Here are 6 crystals that contain oxygen together with their Fermi velocities. These values are calculated, not measured: the method is LDA, and the program is GPAW. A relaxation with PBEsol provided the crystal structures for these calculations. The mean atomic mass listed here follows from the formula and does not depend on the calculations.

```
crystal	structure	mean atomic mass (u)	mean Fermi velocity (×10⁵ m/s)
NaPbO2	P4/mmm	66	7.597
KVTeO	Pmm2	58	3.538
GaAgO2	R3m	52	1.314
CoPdO2	R-3m	49	5.049
CdSiCO	P3m1	42	3.041
NaLiO2	P4/mmm	15	1.217
```

The highest Fermi velocity in the table belongs to NaPbO2 (7.597 ×10⁵ m/s). The lowest belongs to NaLiO2 (1.217 ×10⁵ m/s). As a rule, Fermi velocity and mean atomic mass move together in this table. A higher Fermi velocity tends to come with a higher mean atomic mass, though not in every case. Compare CoPdO2 and KVTeO. CoPdO2 has the higher Fermi velocity, 5.049 ×10⁵ m/s against 3.538 ×10⁵ m/s. But its mean atomic mass, 49 u, is lower than the 58 u of KVTeO.